## Computed volume per atom, density and minimum direct gap of selected crystals of space group Pmm2

I calculated the volume per atom, density and minimum direct gap for 13 crystals of space group Pmm2 with PBEsol, using VASP 6.6.1, and list the results below.

| crystal | volume per atom (Å³) | density (g/cm³) | minimum direct gap (eV) |
|---|---|---|---|
| NaLuHf2O6 | 13.4 | 8.094 | 3.5 |
| SrMgHfPbO6 | 14.5 | 6.779 | 1.9 |
| LiZr2BiO6 | 14.0 | 5.859 | 2.7 |
| ZrHfTeO3 | 17.8 | 6.925 | 1.4 |
| TaNbO5 | 13.8 | 6.066 | 2.6 |
| BC2N | 5.8 | 3.472 | 1.8 |
| AlGa5As6 | 22.7 | 5.019 | 0.6 |
| AlGa3P4 | 20.2 | 3.703 | 1.5 |
| Mg2ZrSiO6 | 11.9 | 3.694 | 3.2 |
| AlGaAsP | 21.5 | 3.910 | 1.3 |
| AuSn2BiO6 | 13.9 | 8.862 | 1.0 |
| CaZr2PbS6 | 25.0 | 4.138 | 0.8 |
| AlGa3SbAs3 | 24.1 | 5.014 | 0.3 |

Of all entries, CaZr2PbS6 shows the largest volume per atom (25.0 Å³) and BC2N the smallest (5.8 Å³). Crystals with a larger minimum direct gap mostly have a smaller volume per atom. LiZr2BiO6 goes against this. Its minimum direct gap is larger than that of BC2N (2.7 eV against 1.8 eV), yet its volume per atom is larger (14.0 Å³ against 5.8 Å³). Another case I noted: the minimum direct gap of AlGa3P4 is larger than that of AuSn2BiO6 (1.5 eV and 1.0 eV), while its volume per atom, at 20.2 Å³, is larger than the 13.9 Å³ I obtained for AuSn2BiO6.